Below are the electron affinity, energy above the bulk, minimum direct gap and layer spacing of 9 sheets that contain oxygen. None of these numbers comes from experiment. They were all calculated in the unnamed plane-wave code at the r2SCAN+D3(BJ) level.

```
crystal        form  electron affinity (eV)  energy above the bulk (J/m²)  minimum direct gap (eV)  layer spacing (Å)
LaYI2O2    2 layers                     2.6                          0.27                    4.165             9.2752
Al2Si4O11  2 layers                     2.2                          0.26                    5.051             9.2524
BiBrO      3 layers                     4.8                          0.32                    2.933             8.2546
AlHO2      2 layers                     0.7                          1.03                    5.234             5.9882
HfW2O8     3 layers                     5.1                          0.56                    4.318             5.8912
MgMn2O8    2 layers                     6.8                          0.33                    1.959             5.7696
WMoO4      5 layers                     5.5                          0.46                    1.631             4.9912
ZnH2O2     4 layers                     0.9                          0.66                    3.043             4.5405
AgNO2      3 layers                     5.4                          0.62                    1.650             3.3250
```

Start with the extremes. AlHO2 has the highest energy above the bulk in the table, at 1.03 J/m². Al2Si4O11 has the lowest, at 0.26 J/m². Now compare energy above the bulk and layer spacing. Crystals with a higher energy above the bulk mostly have a smaller layer spacing. This is a tendency, not a strict rule. Not every pair follows the trend. For AlHO2 the energy above the bulk is 1.03 J/m² and the layer spacing is 5.9882 Å. For WMoO4 they are 0.46 J/m² and 4.9912 Å. So AlHO2 has the higher energy above the bulk, but its layer spacing is larger.